The following table holds electron affinity, ionisation energy, minimum direct gap and surface energy of 17 films that contain sulfur, as computed with PBEsol in VASP 6.6.1.

| crystal | crystal structure | film | electron affinity (eV) | ionisation energy (eV) | minimum direct gap (eV) | surface energy (J/m²) |
|---|---|---|---|---|---|---|
| RuS2(110) | Pa-3 | 3.9 Å | 4.702 | 4.8 | 0.29 | 1.9 |
| Ir2SbAsS2(001) | P2_1 | 5.9 Å | 4.520 | 4.9 | 0.48 | 1.3 |
| PdPtSe2S2(001) | P2_1/c | 5.6 Å | 4.519 | 5.2 | 0.79 | 0.2 |
| TlS(101) | I4/mcm | 10.2 Å | 3.817 | 4.8 | 1.06 | 0.3 |
| Cs2S3(100) | Cmc2_1 | 15.1 Å | 2.843 | 4.3 | 1.43 | 0.2 |
| Ga2SeS(100) | Pmn2_1 | 9.3 Å | 4.004 | 5.3 | 1.45 | 0.6 |
| CdS(10-10) | wurtzite | 7.2 Å | 4.319 | 5.9 | 1.60 | 0.4 |
| Zn2SeS(010) | Pmc2_1 | 20.2 Å | 4.019 | 5.7 | 1.65 | 0.4 |
| In2S3(0001) | R-3c | 8.8 Å | 5.074 | 6.8 | 1.81 | 0.1 |
| Zn4Se3S(11-20) | R3m | 9.8 Å | 3.811 | 5.7 | 1.92 | 0.4 |
| BaAg2SnS4(010) | I222 | 3.6 Å | 3.814 | 5.9 | 2.07 | 0.3 |
| Zn3HgS4(11-20) | P3m1 | 5.8 Å | 3.926 | 6.1 | 2.14 | 0.4 |
| CdPbSeS(11-20) | R3m | 4.1 Å | 3.351 | 5.1 | 2.15 | 0.2 |
| Be2CdHgS4(11-20) | P3m1 | 3.7 Å | 3.667 | 6.1 | 2.43 | 0.2 |
| LiGaS2(100) | Pna2_1 | 6.5 Å | 3.518 | 6.0 | 2.47 | 0.5 |
| NaBiS2(11-20) | R-3m | 4.0 Å | 2.569 | 4.9 | 2.54 | 0.3 |
| Na2SO4(001) | Fddd | 6.2 Å | 2.255 | 7.0 | 4.80 | 0.3 |

Among these crystals, Na2SO4(001) shows the largest minimum direct gap (4.80 eV), while RuS2(110) shows the smallest (0.29 eV). The minimum direct gap and the electron affinity tend to move in opposite directions: a larger minimum direct gap usually comes with a smaller electron affinity. Not every pair follows the pattern. For Zn3HgS4(11-20) and Cs2S3(100), the minimum direct gaps are 2.14 eV and 1.43 eV, so Zn3HgS4(11-20) has the larger minimum direct gap, yet the electron affinities are 3.926 eV and 2.843 eV, and the electron affinity of Zn3HgS4(11-20) is the larger one. Cs2S3(100) and Ga2SeS(100) have nearly the same minimum direct gap (1.43 eV and 1.45 eV), but their electron affinity differs clearly: 2.843 eV against 4.004 eV.